### Point defects in crystals that contain zirconium: defect formation energy and maximum shift of a host atom

This table gives calculated defect formation energy and maximum shift of a host atom for 8 point defects in crystals that contain zirconium. All values come from PET-OMat-S calculations that we run in UPET.

| crystal | crystal structure | defect | defect formation energy (eV) | max. shift of a host atom (Å) |
|---|---|---|---|---|
| Zr3Ti2Al | R32 | Ti vacancy, cell of 23 atoms | 1.66 | 0.218 |
| Ba2ZrTe2S2 | I4/mmm | He interstitial, cell of 36 atoms | 0.31 | 0.139 |
| ZrHf2TiSi8 | C222 | Si vacancy (next to 2 Hf, 9 Si, 1 Ti and 2 Zr), cell of 23 atoms | 1.90 | 0.069 |
| Zr2AlC | P6_3/mmc | Zr-on-Al antisite, cell of 32 atoms | 1.02 | 0.198 |
| BaZrO3 | cubic perovskite | Zr interstitial, cell of 41 atoms | 6.72 | 0.551 |
| Ca2ZrHfS6 | R3 | Zr interstitial, cell of 31 atoms | -1.04 | 0.436 |
| ZrO2 | rutile | Zr vacancy, cell of 23 atoms | 16.61 | 0.555 |
| ZrTiPb2O6 | P4mm | Li interstitial, cell of 31 atoms | -0.51 | 0.835 |

At 0.835 Å, the maximum shift of a host atom of the Li interstitial in ZrTiPb2O6 is the largest maximum shift of a host atom in the table. The smallest maximum shift of a host atom belongs to the Si vacancy in ZrHf2TiSi8, with 0.069 Å. We find no clear connection between the maximum shift of a host atom and the defect formation energy of these crystals.

With a maximum shift of a host atom of 0.551 Å for the Zr interstitial in BaZrO3 and 0.555 Å for the Zr vacancy in ZrO2, the two crystals are almost equal in this respect, yet the defect formation energy is 6.72 eV for the Zr interstitial in BaZrO3 and 16.61 eV for the Zr vacancy in ZrO2. For the maximum shift of a host atom, we find a mean of 0.647 Å among the 3 crystals that contain oxygen and a mean of 0.212 Å among the others. All defects here are neutral. Their energies refer to atoms exchanged with the pure elements.